The defect formation energy, outward shift of the neighbours and maximum shift of a host atom of point defects in crystals that contain antimony

The table lists the defect formation energy, outward shift of the neighbours and maximum shift of a host atom of 14 point defects in crystals that contain antimony, all calculated with PBE in VASP 6.6.1.

```
crystal	crystal structure	defect	defect formation energy (eV)	mean outward shift of neighbours (Å)	max. shift of a host atom (Å)
Ga2SbP	P-4m2	Ga-on-P antisite, cell of 32 atoms	1.27	0.1	0.172
Ga2SbAs	P-4m2	Sb vacancy, cell of 31 atoms	2.28	-0.5	0.688
AlGaSbP	Pmm2	Ga-on-Al antisite, cell of 32 atoms	0.21	0.0	0.016
Ga2In4SbAs5	P3m1	Sb-on-As antisite (site 1 of 5), cell of 36 atoms	0.17	0.1	0.139
GaSb	I-4m2	Sb vacancy, cell of 31 atoms	0.90	-0.1	0.189
GaInSbAs	P3m1	As vacancy (next to 1 Ga and 3 In), cell of 31 atoms	2.13	-0.3	0.493
Al3SbP2	Cc	P vacancy (site 2 of 2), cell of 35 atoms	3.92	-0.2	0.566
AlGa3Sb4	Pm	Al-on-Ga antisite (site 2 of 6), cell of 32 atoms	-0.01	0.0	0.006
Mg3Sb2	P-3m1	Sb vacancy, cell of 29 atoms	2.37	-0.1	0.482
TaSbO5	C2/m	Ta vacancy, cell of 27 atoms	16.76	0.1	0.465
Ga2In3Sb2P3	R3m	P-on-Ga antisite (site 2 of 2), cell of 30 atoms	2.01	0.0	0.199
AlGaSbAs	Pmm2	Ga-on-Al antisite, cell of 32 atoms	0.13	0.0	0.009
Al2SbAs	R3m	Al-on-As antisite, cell of 28 atoms	2.95	0.0	0.109
BiSbTe3	–	Te vacancy (next to 4 Bi and 2 Sb), sheet, cell of 19 atoms	1.71	-0.1	0.232
```

- The highest defect formation energy belongs to the Ta vacancy in TaSbO5 (16.76 eV), the lowest defect formation energy to the Al-on-Ga antisite in AlGa3Sb4 (-0.01 eV).
- There is a tendency for the maximum shift of a host atom to be larger in crystals whose defect formation energy is higher.
- The Al-on-As antisite in Al2SbAs and the Te vacancy in BiSbTe3 go against the tendency. With 2.95 eV against 1.71 eV, the defect formation energy of the Al-on-As antisite in Al2SbAs is higher, while its maximum shift of a host atom, 0.109 Å, is smaller than that of the Te vacancy in BiSbTe3, 0.232 Å.
- The trend also fails for the Ta vacancy in TaSbO5 relative to the Sb vacancy in Ga2SbAs. Although its defect formation energy is higher (16.76 eV versus 2.28 eV), the Ta vacancy in TaSbO5 has a maximum shift of a host atom of 0.465 Å, which is smaller than the 0.688 Å of the Sb vacancy in Ga2SbAs.
- For the defect formation energy, the mean is 1.01 eV over the 9 crystals that contain gallium and 5.54 eV over all others.

All defects are taken as neutral. Their energies are given for atoms exchanged with the pure elements.